For 8 crystals that contain oxygen, I give the mean nearest-neighbour distance, density and band gap below. These are calculated values, obtained with PBEsol as implemented in Quantum ESPRESSO. The mean atomic mass needs no calculation. It is fixed by the formula.

| crystal | structure | mean atomic mass (u) | mean nearest-neighbour distance (Å) | density (g/cm³) | band gap (eV) |
|---|---|---|---|---|---|
| LiAlO2 | P4/mmm | 16.5 | 1.8521 | 3.7 | 4.03 |
| TiGeO4 | P-4m2 | 30.7 | 1.8491 | 5.3 | 2.04 |
| Sr2VCoO6 | P4/mmm | 38.1 | 2.0248 | 5.8 | 0.00 |
| MgZn7O8 | Fm-3m | 38.1 | 2.1249 | 6.5 | 1.07 |
| MoO2 | I4_1/amd | 42.6 | 1.9965 | 5.6 | 0.00 |
| VTlO3 | R-3 | 60.7 | 1.7802 | 4.2 | 1.24 |
| KTaO2 | P6_3/mmc | 63.0 | 2.2560 | 8.5 | 1.02 |
| TaIr2WO8 | Cmm2 | 73.1 | 1.9578 | 10.9 | 0.00 |

On the whole, the mean nearest-neighbour distance follows the density: a higher density mostly comes with a larger mean nearest-neighbour distance. TaIr2WO8 and Sr2VCoO6 do not fit the tendency. With 10.9 g/cm³ against 5.8 g/cm³, TaIr2WO8 has the higher density, while its mean nearest-neighbour distance of 1.9578 Å is smaller than the 2.0248 Å of Sr2VCoO6. Of all entries, KTaO2 shows the largest mean nearest-neighbour distance, 2.2560 Å. At the other end is VTlO3, with 1.7802 Å.